This table contains minimum direct gap and ionisation energy of 10 films that contain aluminium, computed at the HSEsol level with VASP. Before these calculations, the structures were relaxed with PBE.

```
crystal,crystal structure,film,minimum direct gap (eV),ionisation energy (eV)
Sc2AlInN4(11-20),P3m1,8.7 Å,2.41,5.1
AlGaSbAs(11-20),P3m1,6.3 Å,1.46,5.5
AlInCu2O4(11-20),P-3m1,7.8 Å,1.51,5.5
Al2InP2N(11-20),P3m1,7.5 Å,1.86,5.8
AlIn2AsP2(11-20),P3m1,4.2 Å,2.69,6.0
ScAlN2(001),–,"9 Å, Al at the surface",1.51,6.0
AlAs(110),zinc blende,4.1 Å,2.82,6.2
Al2PN(11-20),P3m1,3.5 Å,3.65,6.4
AlB2N3(100),Imm2,6.8 Å,3.72,6.5
AlN(10-10),wurtzite,13.6 Å,3.96,6.6
```

Crystals with a higher ionisation energy mostly have a larger minimum direct gap as well. One exception is given by ScAlN2(001) and Sc2AlInN4(11-20), with values of ionisation energy of 6.0 eV and 5.1 eV and values of minimum direct gap of 1.51 eV and 2.41 eV. Here the crystal with the higher ionisation energy, ScAlN2(001), has the smaller minimum direct gap. The largest minimum direct gap in the table is found for AlN(10-10) (3.96 eV), the smallest for AlGaSbAs(11-20) (1.46 eV).